Each row is one of 16 crystals of space group Fmm2. The columns give bulk modulus, mean nearest-neighbour distance and Young's modulus. Every value was calculated with PET-OMat-S, using UPET 0.3.1.

| crystal | bulk modulus (GPa) | mean nearest-neighbour distance (Å) | Young's modulus (GPa) |
|---|---|---|---|
| Ta3NbSi2 | 211 | 2.62 | 278.04 |
| Mo10Si3Ge3 | 216 | 2.54 | 272.00 |
| Al3BAs2P2 | 87 | 2.19 | 136.45 |
| TiTaAl9W | 126 | 2.69 | 216.15 |
| Na3SbSe2S2 | 17 | 2.62 | 22.37 |
| Al3GaPd2 | 97 | 2.62 | 45.45 |
| Cr2WMoN4 | 334 | 2.10 | 378.06 |
| TiAlW | 156 | 2.70 | 186.25 |
| La3Fe4Ru4B6 | 173 | 2.25 | 177.03 |
| Li2Ga2TeSe3 | 35 | 2.50 | 44.49 |
| CoNi12PdPt2 | 200 | 2.49 | 190.94 |
| Al2Ga2As3P | 67 | 2.43 | 102.60 |
| Co2Ni2Si7Sn | 149 | 2.32 | 132.24 |
| Si2SnC | 93 | 2.00 | 130.68 |
| MnFe2NiB2 | 224 | 2.15 | 307.99 |
| W5Si9Sn | 203 | 2.61 | 347.13 |

No clear trend links the mean nearest-neighbour distance to the bulk modulus here.